# Calculated minimum direct gaps of crystals that contain oxygen

This table gives calculated values of minimum direct gaps for 21 crystals that contain oxygen. The calculations were done with WC in FLEUR. The crystal structures used here had already been relaxed with PBE, which is a different method. The mean atomic mass in the table is not a result of the calculations. It follows directly from the chemical formula.

| crystal | mean atomic mass (u) | minimum direct gap (eV) |
|---|---|---|
| Sc2O3 (P-3m1) | 27.58 | 3.8 |
| Mg5HgO6 (C2/m) | 34.84 | 1.4 |
| CaZrO3 (R-3) | 35.86 | 4.8 |
| MgZn4O5 (R-3m) | 36.58 | 1.2 |
| ZrGeO4 (Cmmm) | 37.98 | 1.2 |
| MoPbH2O6 (R-3) | 40.12 | 1.1 |
| Sr2TiO4 (I4/mmm) | 41.01 | 2.1 |
| Sr2ZrTiO6 (Fm-3m) | 41.03 | 2.4 |
| Ga3InO6 (R3) | 42.00 | 1.9 |
| LuYSc2O6 (P-6m2) | 44.98 | 3.0 |
| SrZrO3 (I4/mcm) | 45.37 | 3.7 |
| LiTaO3 (R-3) | 47.18 | 4.4 |
| GaAgO2 (P6_3/mmc) | 52.40 | 1.6 |
| BaCaYTaO6 (F-43m) | 54.33 | 3.4 |
| Sr2TaInO6 (C2/m) | 56.70 | 3.7 |
| Hf2Sn3O10 (R-3m) | 58.21 | 1.7 |
| La2TiPbO6 (R-3) | 62.89 | 2.2 |
| CaPb2TeO6 (Fm-3m) | 67.81 | 2.4 |
| Ba2HfO4 (I4/mmm) | 73.88 | 3.5 |
| La2HfPbO6 (R-3) | 75.95 | 2.7 |
| Ba2TaBiO6 (R-3) | 76.06 | 2.6 |

- Sorting the table by mean atomic mass does not put the minimum direct gap into any recognisable order.
- The mean minimum direct gap is 3.5 eV for the 4 crystals that contain tantalum, and 2.4 eV for those that do not.
- The largest minimum direct gap in this table is that of CaZrO3, 4.8 eV, while the smallest is that of MoPbH2O6, 1.1 eV.